# Elastic constant C44, elastic constant C11 and density computed for a set of crystals of space group P-43m that contain sulfur

Each of the 10 crystals of space group P-43m that contain sulfur in the table was calculated with PET-MAD-S 1.6 in UPET, and the table gives the resulting elastic constant C44, elastic constant C11 and density.

| crystal | C44 (GPa) | C11 (GPa) | density (g/cm³) |
|---|---|---|---|
| Li3NbS4 | 1 | 26.17 | 1.791 |
| K4SnS4 | 9 | 39.55 | 2.448 |
| Y4P2S3 | 7 | 91.71 | 3.204 |
| Cs4SeS4 | 7 | 27.84 | 3.607 |
| Cs4SnS4 | 8 | 29.03 | 3.744 |
| NbCu3S4 | 20 | 94.34 | 4.112 |
| Zn3CdS4 | 39 | 93.32 | 4.332 |
| Zn4SeS3 | 46 | 98.34 | 4.452 |
| Cd4SeS3 | 22 | 67.78 | 4.951 |
| Hg4SeS3 | 20 | 59.85 | 7.505 |

Of all the entries, Hg4SeS3 reaches the highest density and Li3NbS4 the lowest, with 7.505 g/cm³ and 1.791 g/cm³ respectively. There is a general tendency for a higher density to go with a higher elastic constant C44. The comparison of Hg4SeS3 with Zn3CdS4 runs against the tendency: the density of Hg4SeS3 is higher (7.505 g/cm³ against 4.332 g/cm³), whereas its elastic constant C44 is lower (20 GPa against 39 GPa). Here, too, the tendency does not hold. For Cs4SeS4, the density is higher than for K4SnS4 (3.607 g/cm³ and 2.448 g/cm³), whereas the elastic constant C44 is lower (7 GPa and 9 GPa). The series Zn4SeS3 4.452 g/cm³, Cd4SeS3 4.951 g/cm³, Hg4SeS3 7.505 g/cm³ differs in a single element, taken from successive rows of one group, and its density grows with every step. Averaged over the 4 crystals that contain selenium, the density is 5.129 g/cm³, while the remaining crystals average 3.272 g/cm³.